Calculated maximum gap near the Fermi level and outward shift of the neighbours for point defects in crystals that contain gallium

Each row holds one of 10 point defects in crystals that contain gallium, with its maximum gap near the Fermi level and outward shift of the neighbours as calculated by PBEsol in VASP 6.6.1.

| crystal | crystal structure | defect | max. gap near the Fermi level (eV) | mean outward shift of neighbours (Å) |
|---|---|---|---|---|
| Ga3AlAs4 | I222 | Al vacancy, +0.5% biaxial strain in the (100) plane, cell of 31 atoms | 0.50 | -0.22 |
| AlGa3AsP3 | R3m | As vacancy, cell of 31 atoms | 0.42 | -0.19 |
| GaInP2 | P3m1 | P vacancy (next to 3 Ga and 1 In), cell of 35 atoms | 0.25 | -0.16 |
| GaAlN2 | P-4m2 | N vacancy (next to 2 Al and 2 Ga), cell of 31 atoms | 1.91 | -0.05 |
| AlGa2As2P | I-4m2 | Al-on-Ga antisite, cell of 30 atoms | 1.36 | 0.00 |
| GaAl3N4 | Pm-3m | Ga-on-Al antisite, cell of 32 atoms | 1.74 | 0.03 |
| AlGaCu2O4 | P-3m1 | Cu vacancy, −1.2% biaxial strain in the (0001) plane, cell of 31 atoms | 1.70 | 0.04 |
| Ga4As3P | P-43m | As-on-Ga antisite, cell of 32 atoms | 0.29 | 0.13 |
| MgGa3InCdO8 | R3m | Ga vacancy, cell of 27 atoms | 1.46 | 0.20 |
| Ga3SbP2 | I-4m2 | Sb-on-P antisite, cell of 30 atoms | 0.51 | 0.21 |

- The N vacancy in GaAlN2 has the largest maximum gap near the Fermi level in the table, at 1.91 eV, and the P vacancy in GaInP2 has the smallest, at 0.25 eV.
- The outward shift of the neighbours and the maximum gap near the Fermi level show no clear relation in this table.
- The mean maximum gap near the Fermi level is 0.57 eV among the 5 crystals that contain phosphorus and 1.46 eV among the others.